# Crystals with the Heusler structure: Fermi velocity, Drude plasma energy and lattice parameter a

Listed below are 11 crystals with the Heusler structure together with their Fermi velocity, Drude plasma energy and lattice parameter a, as obtained from calculations with r2SCAN in the unnamed code. The mean atomic mass in the table is not a calculated result but follows directly from the chemical formula.

| crystal | mean Fermi velocity (×10⁵ m/s) | Drude plasma energy (eV) | mean atomic mass (u) | a (Å) |
|---|---|---|---|---|
| TiTaMo2 | 5.0 | 7.836 | 105 | 6.3748 |
| Al2CuIr | 8.5 | 7.351 | 77 | 5.9723 |
| Al2CuAg | 8.8 | 7.312 | 56 | 6.1697 |
| Ti2RuMo | 4.9 | 7.166 | 73 | 6.2115 |
| ZrAlCu2 | 7.7 | 5.477 | 61 | 6.2034 |
| TaCuRu2 | 3.0 | 5.435 | 112 | 6.0960 |
| AlCu2Ru | 4.0 | 4.896 | 64 | 5.8713 |
| Al2RhIr | 4.6 | 4.736 | 87 | 5.9722 |
| TaAlNi2 | 3.7 | 4.199 | 81 | 5.9353 |
| Al2CoIr | 3.4 | 4.126 | 76 | 5.8439 |
| AlGaCo2 | 2.9 | 3.970 | 54 | 5.6648 |

- The highest Drude plasma energy in the table belongs to TiTaMo2 (7.836 eV), whereas the lowest Drude plasma energy is found for AlGaCo2 (3.970 eV).
- The data suggest that lattice parameter a and Drude plasma energy are linked, in the sense that a higher Drude plasma energy is mostly found together with a larger lattice parameter a.
- The trend does not hold for all pairs. The lattice parameter a of ZrAlCu2 is larger than that of Al2CuIr (6.2034 Å against 5.9723 Å), but its Drude plasma energy is lower (5.477 eV against 7.351 eV).
- The crystals Ti2RuMo and ZrAlCu2 have nearly the same lattice parameter a (6.2115 Å and 6.2034 Å) but clearly different values of Drude plasma energy (7.166 eV and 5.477 eV).
- For the rest of the table the mean Drude plasma energy is 6.812 eV, whereas for the 8 crystals that contain aluminium it is 5.258 eV.